VASP calculations at the MVS level were carried out for 6 crystals that contain oxygen, and the resulting reflectance at 589 nm, extinction coefficient at 193 nm and refractive index at 193 nm are tabulated below. The geometries used here had been relaxed with r2SCAN+rVV10.

```
crystal        reflectance at 589 nm (%)  extinction coefficient at 193 nm  refractive index at 193 nm
PdGeO3 (C2/m)                      15.71                             1.202                        1.64
Sn2O3 (R-3)                        14.70                             0.700                        1.68
SnPb5O8 (P-1)                      17.00                             1.308                        1.70
GeSnO3 (R-3)                       12.68                             0.742                        1.76
GePb5O8 (P-1)                      18.91                             1.236                        1.85
Ge2O3 (R-3)                        11.90                             0.715                        1.89
```

The extinction coefficient at 193 nm is mostly higher where the reflectance at 589 nm is higher. An exception is formed by Sn2O3 and GeSnO3: the reflectance at 589 nm of Sn2O3 (14.70 %) is higher than that of GeSnO3 (12.68 %), yet its extinction coefficient at 193 nm (0.700) is lower than that of GeSnO3 (0.742). Of all entries, the reflectance at 589 nm is highest for GePb5O8 (18.91 %) and lowest for Ge2O3 (11.90 %).